Here are calculated work function and density of states near the Fermi level for 14 films that contain cobalt. The calculations were done with LDA in SIESTA 5.4.2. Before these calculations, the structures had been relaxed with PBEsol.

```
crystal,crystal structure,film,work function (eV),DOS within 0.2 eV of the Fermi level (states/eV per atom)
MnCoB4(110),Pmm2,4.7 Å,5.29,0.6
CoPtRh2(001),–,"8 Å, Pt at the surface",5.48,1.4
Fe2Co(100),Fmmm,7.0 Å,3.85,1.1
Co2NiMo2(110),I4/mmm,5.5 Å,4.56,1.5
TiCoMo(010),Ima2,8.8 Å,3.42,1.2
CoO(001),–,"12 Å, Co at the surface",4.88,1.7
HfCoNiSi2(100),I-4m2,3.7 Å,4.41,0.6
CoP(100),Pnma,5.0 Å,5.20,0.9
CoPtSi2(010),Pmc2_1,5.9 Å,4.77,0.5
CoPdSi2(001),P2_1,9.2 Å,4.91,0.6
TiCoSi(010),Pnma,7.3 Å,4.49,1.0
Fe3Co(100),Pmma,5.9 Å,4.91,0.9
BaCoNiAs2(100),I-4m2,7.9 Å,3.50,0.7
FeCoNi2(110),Pmmm,6.0 Å,5.15,1.0
```

The highest density of states near the Fermi level in the table belongs to CoO(001) (1.7 states/eV per atom), the lowest to CoPtSi2(010) (0.5 states/eV per atom). Work function does not follow density of states near the Fermi level in any obvious way in these data.